Computed Young's modulus, maximum zone-centre phonon frequency without LO shift and lattice parameter c across crystals of space group Pmm2 that contain tin

The table lists the Young's modulus, maximum zone-centre phonon frequency without LO shift and lattice parameter c of 6 crystals of space group Pmm2 that contain tin. All values were calculated with PBE in the unnamed code.

\begin{tabular}{lrrr}
\hline
crystal & Young's modulus (GPa) & max. phonon at Γ, no LO shift (cm⁻¹) & c (Å) \\
\hline
GeSnPbC & 50.0 & 511.6 & 6.2527 \\
Li3Ag3Sn2 & 64.5 & 338.8 & 5.0239 \\
Ca2TiSnO6 & 69.4 & 751.2 & 4.2308 \\
SrCaSn2O6 & 165.1 & 723.6 & 4.1319 \\
SrSn2PbO6 & 177.9 & 696.8 & 4.1471 \\
KLaSn2O6 & 196.3 & 698.1 & 4.0958 \\
\hline
\end{tabular}

In most cases, where the lattice parameter c is larger, the Young's modulus is lower. SrSn2PbO6 goes against this. Its lattice parameter c is larger than that of SrCaSn2O6 (4.1471 Å against 4.1319 Å). Yet its Young's modulus is higher (177.9 GPa against 165.1 GPa). Of all entries, KLaSn2O6 shows the highest Young's modulus, 196.3 GPa. At the other end is GeSnPbC, with 50.0 GPa.